We ran r2SCAN calculations in VASP 6.6.1 for 9 crystals that contain selenium. The table shows the resulting band gap, mean nearest-neighbour distance and density of states near the Fermi level. Mean atomic masses were not calculated. They were taken from the formulas.

\begin{tabular}{lrrrrr}
\hline
crystal & structure & band gap (eV) & mean nearest-neighbour distance (Å) & mean atomic mass (u) & DOS within 0.2 eV of the Fermi level (states/eV per atom) \\
\hline
BiSbSe3 & Immm & 0.0 & 2.87 & 113.5 & 0.421 \\
InAgSe2 & I4\_1/amd & 0.0 & 2.76 & 95.2 & 0.223 \\
Al2GaInTe3Se & Immm & 0.0 & 2.84 & 87.5 & 0.379 \\
SrCaSn2Se6 & Fm-3m & 0.0 & 2.85 & 83.9 & 0.478 \\
RuSe4 & C2/m & 0.0 & 2.43 & 83.4 & 0.274 \\
Cu3SbSe4 & I-42m & 0.0 & 2.43 & 78.5 & 0.253 \\
SiSnSe & P4/nmm & 0.0 & 2.73 & 75.3 & 0.259 \\
Zr2SeC & P6\_3/mmc & 0.0 & 2.46 & 68.4 & 0.194 \\
TiSe & WC type & 0.0 & 2.60 & 63.4 & 0.198 \\
\hline
\end{tabular}

The mean nearest-neighbour distance tends to follow the mean atomic mass. Higher values of one mostly come with higher values of the other. RuSe4 and TiSe go against this tendency. RuSe4 has the higher mean atomic mass (83.4 u against 63.4 u), but its mean nearest-neighbour distance is smaller (2.43 Å against 2.60 Å).